Here we have 17 crystals that contain nickel. Their density, formation energy and mean nearest-neighbour distance were computed with PBEsol, using VASP 6.6.1.

<table>
<tr><th>crystal</th><th>structure</th><th>density (g/cm³)</th><th>formation energy (eV/atom)</th><th>mean nearest-neighbour distance (Å)</th></tr>
<tr><td>Li2NiCuO4</td><td>P2/m</td><td>4.9</td><td>-1.283</td><td>1.91</td></tr>
<tr><td>Tl4NiPtH4</td><td>P4/mmm</td><td>11.3</td><td>0.165</td><td>1.96</td></tr>
<tr><td>Fe3NiP</td><td>Pm-3m</td><td>6.3</td><td>0.521</td><td>2.21</td></tr>
<tr><td>CoNi7Si3Ge</td><td>Pm</td><td>8.0</td><td>-0.558</td><td>2.31</td></tr>
<tr><td>V12FeCoNi2</td><td>Fm-3</td><td>7.2</td><td>-0.198</td><td>2.36</td></tr>
<tr><td>Al2CoNi</td><td>Pmma</td><td>6.2</td><td>-0.643</td><td>2.45</td></tr>
<tr><td>Al4NiCu</td><td>Cmmm</td><td>4.1</td><td>-0.223</td><td>2.46</td></tr>
<tr><td>MnAl4Ni3</td><td>P4/mmm</td><td>5.9</td><td>-0.574</td><td>2.48</td></tr>
<tr><td>TiAl8Ni3</td><td>C222</td><td>4.1</td><td>-0.277</td><td>2.49</td></tr>
<tr><td>Al7CoNi4Pt2</td><td>Pm</td><td>8.3</td><td>-0.742</td><td>2.49</td></tr>
<tr><td>MnNi6Sn</td><td>Fm-3m</td><td>9.4</td><td>-0.119</td><td>2.55</td></tr>
<tr><td>TiNiGePb</td><td>Pmn2_1</td><td>9.0</td><td>-0.268</td><td>2.57</td></tr>
<tr><td>In4Ni3Au</td><td>P3m1</td><td>9.8</td><td>0.123</td><td>2.58</td></tr>
<tr><td>VNiPt</td><td>C2/c</td><td>13.3</td><td>-0.454</td><td>2.58</td></tr>
<tr><td>TiNiPt</td><td>Imm2</td><td>12.4</td><td>-0.701</td><td>2.61</td></tr>
<tr><td>In2NiAgAu</td><td>P3m1</td><td>10.6</td><td>-0.068</td><td>2.66</td></tr>
<tr><td>NiCuSn8</td><td>C222</td><td>7.8</td><td>-0.097</td><td>2.70</td></tr>
</table>

In this table, the formation energy and the density show no clear relation to each other. At one end of the formation energy range we find Fe3NiP with 0.521 eV/atom, and at the other end Li2NiCuO4 with -1.283 eV/atom.